Crystals of space group Pm-3m: bulk modulus, longitudinal speed of sound and density

We run the unnamed code with PBEsol on 18 crystals of space group Pm-3m and report their calculated bulk modulus, longitudinal speed of sound and density in the table.

| crystal | bulk modulus (GPa) | longitudinal speed of sound (km/s) | density (g/cm³) |
|---|---|---|---|
| CsRb3F4 | 28 | 3.309 | 4.14 |
| CdPb3Te4 | 46 | 3.108 | 8.11 |
| La3MgO | 61 | 4.252 | 5.91 |
| Y3MgO | 74 | 5.491 | 4.67 |
| La3GaO | 75 | 4.252 | 6.92 |
| Cd8Cu3Pt | 77 | 3.164 | 8.94 |
| CaPb3F8 | 78 | 4.040 | 6.99 |
| La3SnO | 78 | 4.209 | 7.37 |
| La4Se3S | 80 | 4.506 | 6.44 |
| Ca3PbF8 | 83 | 5.267 | 4.66 |
| BaB6 | 151 | 8.658 | 4.40 |
| Ti3CdC | 158 | 7.090 | 6.05 |
| LaB6 | 181 | 8.658 | 4.80 |
| Ce3ZrO8 | 206 | 6.712 | 7.07 |
| Zr4C3N | 246 | 8.438 | 6.89 |
| ZrHf3N4 | 282 | 6.381 | 12.32 |
| TaO | 284 | 6.282 | 13.33 |
| ZrTa3C4 | 318 | 7.039 | 12.52 |

Of all entries, ZrTa3C4 has the highest bulk modulus, at 318 GPa, and CsRb3F4 has the lowest, at 28 GPa. A higher longitudinal speed of sound tends to go with a higher bulk modulus in this set. An exception is BaB6, whose longitudinal speed of sound of 8.658 km/s is higher than that of TaO (6.282 km/s), while its bulk modulus, 151 GPa, is lower than that of TaO, 284 GPa. For the 4 crystals that contain zirconium, the mean bulk modulus is 263 GPa, while the remaining crystals average 104 GPa. Despite a similar longitudinal speed of sound, 7.090 km/s for Ti3CdC and 7.039 km/s for ZrTa3C4, the two differ clearly in the bulk modulus: 158 GPa against 318 GPa.